Listed here are 7 aluminium interstitials with their maximum shift of a host atom and defect formation energy. The values come from calculations with SevenNet-l3i5, run in SevenNet.

\begin{tabular}{lrrrr}
\hline
crystal & crystal structure & defect & max. shift of a host atom (Å) & defect formation energy (eV) \\
\hline
Zr4Al2CN & P-3m1 & Al interstitial, cell of 33 atoms & 1.830 & -0.12 \\
AlGa2AsP2 & P3m1 & Al interstitial, cell of 25 atoms & 0.151 & 2.35 \\
AlF3 & R-3c & Al interstitial, cell of 33 atoms & 0.260 & 19.61 \\
GaAlN2 & P3m1 & Al interstitial, cell of 37 atoms & 1.393 & 5.88 \\
AlAs & NiAs type & Al interstitial, cell of 73 atoms & 0.436 & 1.93 \\
Hf2Al3 & Fdd2 & Al interstitial, cell of 31 atoms & 0.992 & 3.19 \\
AlCl3 & R-3c & Al interstitial, cell of 33 atoms & 1.143 & 7.49 \\
\hline
\end{tabular}

In this set the maximum shift of a host atom is largest for the Al interstitial in Zr4Al2CN (1.830 Å) and smallest for the Al interstitial in AlGa2AsP2 (0.151 Å). In this set, the defect formation energy does not follow the maximum shift of a host atom in any recognizable way. All defects here are neutral. Their energies refer to atoms exchanged with the pure elements.